For 11 crystals of space group I-4m2, we calculated the elastic constant C13 and Young's modulus using PET-MAD-S 1.6+D3(BJ) as implemented in UPET, and the results are collected here.

\begin{tabular}{lrr}
\hline
crystal & C13 (GPa) & Young's modulus (GPa) \\
\hline
AlGa2As3 & 49.2 & 101.4 \\
AlGa2Sb3 & 39.8 & 69.7 \\
Si4PbC5 & 121.2 & 335.7 \\
Zn3Te2Se & 41.8 & 68.4 \\
Zn7Se2S5 & 60.2 & 85.9 \\
AlGa2P3 & 59.9 & 123.1 \\
In5SbAs4 & 44.9 & 61.4 \\
Y2ScInN4 & 108.8 & 287.5 \\
MgScS2I & 45.7 & 47.1 \\
Mg3Te2S & 36.0 & 43.0 \\
Si4GeC5 & 128.3 & 405.6 \\
\hline
\end{tabular}

Among these crystals, Si4GeC5 has the highest elastic constant C13 (128.3 GPa) and Mg3Te2S the lowest (36.0 GPa). The Young's modulus and the elastic constant C13 broadly rise together: where the Young's modulus is higher, the elastic constant C13 is mostly higher. For AlGa2Sb3 and MgScS2I the pattern is reversed: AlGa2Sb3 leads in Young's modulus (69.7 GPa against 47.1 GPa), yet its elastic constant C13 is lower (39.8 GPa against 45.7 GPa).